Using VASP 6.6.1 at the PBE level, the bulk modulus, band gap and density were obtained for 10 crystals that contain sulfur. They are listed below.

| crystal | bulk modulus (GPa) | band gap (eV) | density (g/cm³) |
|---|---|---|---|
| HfS (rock salt) | 149 | 0.000 | 10.19 |
| Sn3PbSeS3 (P4/mmm) | 53 | 0.000 | 5.83 |
| Cd4HgS5 (I-4m2) | 53 | 0.659 | 5.12 |
| BaCd3S4 (Pm-3m) | 54 | 0.000 | 5.06 |
| Cd4TeS3 (Pmm2) | 48 | 0.386 | 4.93 |
| Y4PS3 (Pm-3m) | 93 | 0.000 | 4.66 |
| KTaAg2S4 (I-42m) | 32 | 1.256 | 4.47 |
| Zn5TeS4 (I-4m2) | 64 | 0.938 | 4.42 |
| MnS (R-3m) | 78 | 0.711 | 4.28 |
| Cs2S (antifluorite) | 13 | 1.947 | 3.55 |

On the whole, the density is lower where the band gap is larger. Cd4HgS5 and Y4PS3 go against this: Cd4HgS5 has the larger band gap (0.659 eV against 0.000 eV), yet its density is higher (5.12 g/cm³ against 4.66 g/cm³).